Calculations with SCAN, performed in VASP, provide the densities of states near the Fermi level of 7 crystals that contain titanium, which are shown in the table. Before these calculations, the structures had been relaxed with PBE. While the other quantities were calculated, the mean atomic mass is obtained simply from the formula.

```
crystal,structure,mean atomic mass (u),DOS within 0.2 eV of the Fermi level (states/eV per atom)
HfTi3Si2Ge2,Pmm2,65,0.46
ZrTi3Si2Ge2,Pmm2,55,0.44
HfTi2MoN4,P3m1,53,0.55
TiNb3N4,R-3m,48,0.48
Y3TiN4,Pm-3m,46,0.21
TiGa3N4,Pm-3m,39,0.28
Ti4C3N,R-3m,30,0.19
```

As a rule, though not without exceptions, the crystals whose mean atomic mass is higher are also those whose density of states near the Fermi level is higher. Not every pair follows this rule. With 65 u against 53 u, HfTi3Si2Ge2 has a higher mean atomic mass than HfTi2MoN4, but its density of states near the Fermi level is lower: 0.46 states/eV per atom compared with 0.55 states/eV per atom. In this set, HfTi2MoN4 stands at the top in density of states near the Fermi level, with 0.55 states/eV per atom, and Ti4C3N at the bottom, with 0.19 states/eV per atom. A calculation of this kind does not reveal whether a crystal can be made. Some of the crystals considered here exist only on paper.